## Densities of states near the Fermi level calculated for crystals of space group R3m

For 19 crystals of space group R3m we calculated the densities of states near the Fermi level with revTPSS, using VASP. The results are collected in the table below. The structures were not relaxed in this step but had already been optimised with PBEsol. The mean atomic mass is not a calculated quantity but follows directly from the chemical formula.

```json
[
  {"crystal": "AlB3As2N2", "mean atomic mass (u)": 29.7, "DOS within 0.2 eV of the Fermi level (states/eV per atom)": 0.039},
  {"crystal": "ScFeO3", "mean atomic mass (u)": 29.8, "DOS within 0.2 eV of the Fermi level (states/eV per atom)": 0.533},
  {"crystal": "Si5SnC4", "mean atomic mass (u)": 30.7, "DOS within 0.2 eV of the Fermi level (states/eV per atom)": 0.220},
  {"crystal": "AlB3Sb2N2", "mean atomic mass (u)": 41.4, "DOS within 0.2 eV of the Fermi level (states/eV per atom)": 0.111},
  {"crystal": "NbVCN", "mean atomic mass (u)": 42.5, "DOS within 0.2 eV of the Fermi level (states/eV per atom)": 0.410},
  {"crystal": "Zn2Ga2C3", "mean atomic mass (u)": 43.7, "DOS within 0.2 eV of the Fermi level (states/eV per atom)": 0.466},
  {"crystal": "MnSbO3", "mean atomic mass (u)": 44.9, "DOS within 0.2 eV of the Fermi level (states/eV per atom)": 0.138},
  {"crystal": "Al3Sb2AsP4", "mean atomic mass (u)": 52.3, "DOS within 0.2 eV of the Fermi level (states/eV per atom)": 0.249},
  {"crystal": "ZrNbCN", "mean atomic mass (u)": 52.5, "DOS within 0.2 eV of the Fermi level (states/eV per atom)": 0.322},
  {"crystal": "Li4ZnAg2Sn", "mean atomic mass (u)": 53.4, "DOS within 0.2 eV of the Fermi level (states/eV per atom)": 0.270},
  {"crystal": "Zn2Sn2C3", "mean atomic mass (u)": 57.7, "DOS within 0.2 eV of the Fermi level (states/eV per atom)": 0.143},
  {"crystal": "GeSn5C4", "mean atomic mass (u)": 71.4, "DOS within 0.2 eV of the Fermi level (states/eV per atom)": 0.307},
  {"crystal": "HfNbCN", "mean atomic mass (u)": 74.4, "DOS within 0.2 eV of the Fermi level (states/eV per atom)": 0.322},
  {"crystal": "MnCo2Pd2", "mean atomic mass (u)": 77.1, "DOS within 0.2 eV of the Fermi level (states/eV per atom)": 0.852},
  {"crystal": "Ge7Sn", "mean atomic mass (u)": 78.4, "DOS within 0.2 eV of the Fermi level (states/eV per atom)": 0.048},
  {"crystal": "GaInSbP", "mean atomic mass (u)": 84.3, "DOS within 0.2 eV of the Fermi level (states/eV per atom)": 0.131},
  {"crystal": "SnPbPCl", "mean atomic mass (u)": 98.1, "DOS within 0.2 eV of the Fermi level (states/eV per atom)": 0.079},
  {"crystal": "InSbTe2S", "mean atomic mass (u)": 104.8, "DOS within 0.2 eV of the Fermi level (states/eV per atom)": 0.534},
  {"crystal": "SiPbBi2", "mean atomic mass (u)": 163.3, "DOS within 0.2 eV of the Fermi level (states/eV per atom)": 0.405}
]
```

Values of the density of states near the Fermi level range from 0.039 states/eV per atom for AlB3As2N2 to 0.852 states/eV per atom for MnCo2Pd2. We find no evident correlation between the density of states near the Fermi level and the mean atomic mass across these crystals. The density of states near the Fermi level of ScFeO3 (0.533 states/eV per atom) is close to that of InSbTe2S (0.534 states/eV per atom), whereas their mean atomic masses differ appreciably (29.8 u and 104.8 u).